### Densities of crystals of three elements

For 10 crystals of three elements, the densities were calculated with PET-MAD-S 1.6 using UPET, and the results are given below. The column for mean atomic mass was derived from the chemical formula, not calculated.

| crystal | mean atomic mass (u) | density (g/cm³) |
|---|---|---|
| Sr2HgSn (I4/mmm) | 123.64 | 6.42 |
| ZnCd3Se4 (Cmmm) | 89.81 | 6.70 |
| Ti2CuAg (P4mm) | 66.79 | 7.12 |
| AlGaSe2 (I4/mcm) | 63.66 | 4.39 |
| Al5GaAs6 (Cm) | 54.51 | 3.95 |
| B3SbAs2 (Cm) | 50.67 | 5.57 |
| NbMoSi4 (Cmmm) | 50.20 | 6.01 |
| K3BrCl2 (P-6m2) | 44.68 | 2.26 |
| NaSbO3 (R-3) | 38.55 | 4.93 |
| MgV2O6 (C2/m) | 24.69 | 3.09 |

The calculated density was highest for Ti2CuAg (7.12 g/cm³) and lowest for K3BrCl2 (2.26 g/cm³). A higher density generally went together with a higher mean atomic mass. NbMoSi4 was an exception when compared with AlGaSe2. Its density was higher, 6.01 g/cm³ against 4.39 g/cm³, and yet its mean atomic mass was lower, 50.20 u against 63.66 u. For AlGaSe2 the atoms were heavier on average than for NbMoSi4, but they took up more room (24.067 Å³ against 13.870 Å³), and this made AlGaSe2 the less dense one. Ti2CuAg and Sr2HgSn formed a further exception: Ti2CuAg had the higher density of the two (7.12 g/cm³ against 6.42 g/cm³), yet its mean atomic mass of 66.79 u was lower than the 123.64 u of Sr2HgSn. Its volume per atom of 32.000 Å³, against 15.586 Å³ for Ti2CuAg, made Sr2HgSn the less dense crystal even though its atoms were heavier.